Table of volume per atom and formation energy for crystals of four elements

The following table contains the calculated volume per atom and formation energy for 7 crystals of four elements. All values were obtained with PBEsol in the unnamed plane-wave code.

```
crystal      structure  volume per atom (Å³)  formation energy (eV/atom)
Li3Ag3AsP         P3m1                16.284                       −0.33
Zn5PbTe3Se3       P3m1                27.105                       −0.43
Al3CuAs2Se2      P-4m2                22.054                       −0.51
Nb2Cr2CN        P2_1/m                11.108                       −0.64
ZnCd2CuO4         P3m1                13.616                       −0.90
FeRuBi2O6           R3                12.102                       −1.11
TiVFeO5           Amm2                10.978                       −2.29
```

The largest volume per atom in the set belonged to Zn5PbTe3Se3, at 27.105 Å³, while TiVFeO5 had the smallest volume per atom, at 10.978 Å³. Crystals with a higher formation energy generally had a larger volume per atom, although the trend was not strict. For Li3Ag3AsP and Zn5PbTe3Se3, the relation was reversed: Li3Ag3AsP had the higher formation energy (−0.33 eV/atom, compared with −0.43 eV/atom), yet its volume per atom (16.284 Å³) was smaller than that of Zn5PbTe3Se3 (27.105 Å³). Averaged over the 3 crystals that contain oxygen, the volume per atom was 12.232 Å³, whereas the average over the rest was 19.138 Å³.